### Calculated ionisation energy, electron affinity and band gap of films with (100) faces

For 10 films with (100) faces, the table gives the ionisation energy, electron affinity and band gap as calculated with PBE. The calculations were run in GPAW.

```
crystal               crystal structure                    film  ionisation energy (eV)  electron affinity (eV)  band gap (eV)
Sr3Ca3Ti6Se4O14(100)                  –  8 Å, Se at the surface                     6.7                     5.8           0.94
TiO2(100)                             –  14 Å, O at the surface                     7.5                     5.4           2.11
SrBiBrO2(100)                      Cmcm                  11.7 Å                     6.0                     4.5           1.55
ZrHfTi2O8(100)                    I-4m2                   3.4 Å                     7.0                     3.7           3.29
LiBeAs(100)                      P4/nmm                   9.4 Å                     4.2                     3.1           1.07
SiGe(100)                          Pmma         4.0 Å, H-capped                     5.0                     2.9           2.13
Na4ZrCO6(100)                        C2                   4.7 Å                     4.1                     1.7           2.45
Cs2SeC2SN2(100)                       –  8 Å, Se at the surface                     5.3                     1.5           3.78
K2PdAs2(100)                       Cmcm                   6.6 Å                     1.8                     1.3           0.48
NaLiC2(100)                        Imm2                   4.1 Å                     4.7                     0.9           3.78
```

As a general tendency, the electron affinity and the ionisation energy rise together: crystals whose electron affinity is larger usually have a higher ionisation energy. Cs2SeC2SN2(100) and LiBeAs(100) are one counterexample. The electron affinity of LiBeAs(100) (3.1 eV) is larger than that of Cs2SeC2SN2(100) (1.5 eV), but the ionisation energy of LiBeAs(100) (4.2 eV) is lower than that of Cs2SeC2SN2(100) (5.3 eV). Taken together, the 3 crystals in the table that contain titanium have a mean electron affinity of 5.0 eV. For the other crystals, the mean is 2.3 eV.